Computed lattice parameter b, density and lattice parameter a of crystals of space group Pnnm

The table below lists the lattice parameter b, density and lattice parameter a of 6 crystals of space group Pnnm, all calculated with TPSS in VASP 6.6.1.

\begin{tabular}{lrrr}
\hline
crystal & b (Å) & density (g/cm³) & a (Å) \\
\hline
RuTe2 & 6.446 & 8.515 & 5.331 \\
FeS2 & 5.417 & 4.886 & 4.448 \\
FeTe2 & 6.231 & 8.179 & 5.242 \\
RuSb2 & 6.719 & 8.915 & 5.997 \\
PtGe2 & 6.279 & 10.551 & 5.820 \\
PtSi2 & 6.050 & 8.732 & 5.643 \\
\hline
\end{tabular}

The lattice parameter b is largest for RuSb2 and smallest for FeS2, at 6.719 Å and 5.417 Å respectively. There is a general tendency here: where the lattice parameter a is larger, the lattice parameter b is usually larger as well. Comparing PtGe2 and RuTe2 shows an exception. The lattice parameter a is larger for PtGe2 (5.820 Å) than for RuTe2 (5.331 Å). The lattice parameter b, however, is smaller for PtGe2 (6.279 Å) than for RuTe2 (6.446 Å).